Here are calculated values for 17 crystals of four elements, covering minimum direct gap and density, obtained with PBEsol using SIESTA 5.4.2. Keep in mind that this kind of calculation says nothing about whether every one of these crystals can be made. Some are known only on paper.

```
crystal,minimum direct gap (eV),density (g/cm³)
Mn2CuAsSe4 (Cm),0.370,5.1
ZnAg2SnS4 (I-4),0.453,4.8
Cd4SiSnO8 (P2/m),0.714,7.3
Sc2Ge2Te4Se (Cm),0.721,5.7
RbBa4Sb3O (I4/mcm),1.045,5.2
AlGa3InP5 (R3m),1.069,3.9
Zn2CdSe2S (Cm),1.129,5.1
CdPbTeSe (P3m1),1.436,5.9
Mg2AlAgSe4 (I-42m),1.800,4.0
ScTaPb2O6 (P4/mmm),1.882,9.2
Si2GeSnO8 (P2/m),1.965,5.5
Li2TaNbO6 (P4/m),2.256,5.6
Al4CN2O (I-42m),2.342,3.1
ScAlGa2N4 (Pm),2.772,4.7
Sr2ZnWO6 (I4/m),3.187,6.9
YScAl2O6 (Imm2),3.813,4.8
MgHf2ZnO6 (R3),4.606,7.9
```

Sorting by minimum direct gap tells little about the density here, as the two do not appear to be related.